**Calculated maximum shift of a host atom and outward shift of the neighbours of point defects in crystals that contain niobium**

The values in the table are not measured but calculated: maximum shift of a host atom and outward shift of the neighbours for 10 point defects in crystals that contain niobium, obtained with PBEsol in VASP 6.6.1.

```
crystal,crystal structure,defect,max. shift of a host atom (Å),mean outward shift of neighbours (Å)
ZrNbO4,P-4m2,"Zr vacancy, cell of 23 atoms",0.30,0.29
HfNbO4,P-42_1m,"Nb vacancy, cell of 23 atoms",0.29,0.17
K3TaNb2O9,P4mm,"Nb vacancy (site 2 of 2), cell of 29 atoms",0.16,0.10
TaNbCo6,Fm-3m,"Ta-on-Co antisite, cell of 32 atoms",0.14,0.07
Ta2NbC3,P-6m2,"Ta vacancy (site 1 of 3), cell of 35 atoms",0.10,0.06
Nb2AsP,Cm,"P-on-Nb antisite (site 1 of 4), cell of 24 atoms",0.10,-0.01
TaNb2P3,Cm,"Nb vacancy (site 2 of 4), cell of 35 atoms",0.09,-0.05
Nb3Au,Pm-3n,"Nb vacancy, cell of 31 atoms",0.08,-0.02
ZrNb2,cubic Laves,"Zr-on-Nb antisite, cell of 24 atoms",0.07,0.06
Nb3Sb,Pm-3n,"Nb vacancy, cell of 31 atoms",0.05,0.00
```

The outward shift of the neighbours ranges from −0.05 Å for the Nb vacancy in TaNb2P3 up to 0.29 Å for the Zr vacancy in ZrNbO4. Crystals with a larger outward shift of the neighbours mostly have a larger maximum shift of a host atom as well. Check the Nb vacancy in Nb3Sb and the Nb vacancy in TaNb2P3 for yourself. The Nb vacancy in Nb3Sb has the larger outward shift of the neighbours (0.00 Å, against −0.05 Å for the Nb vacancy in TaNb2P3), yet its maximum shift of a host atom (0.05 Å) is smaller than that of the Nb vacancy in TaNb2P3 (0.09 Å). Another exception is found when we compare the Zr-on-Nb antisite in ZrNb2 with the P-on-Nb antisite in Nb2AsP. The outward shift of the neighbours of the Zr-on-Nb antisite in ZrNb2 is larger, 0.06 Å against −0.01 Å, but its maximum shift of a host atom is smaller: 0.07 Å for the Zr-on-Nb antisite in ZrNb2 and 0.10 Å for the P-on-Nb antisite in Nb2AsP. Splitting the table helps: the 3 crystals that contain oxygen average 0.19 Å in outward shift of the neighbours, while the others average 0.02 Å.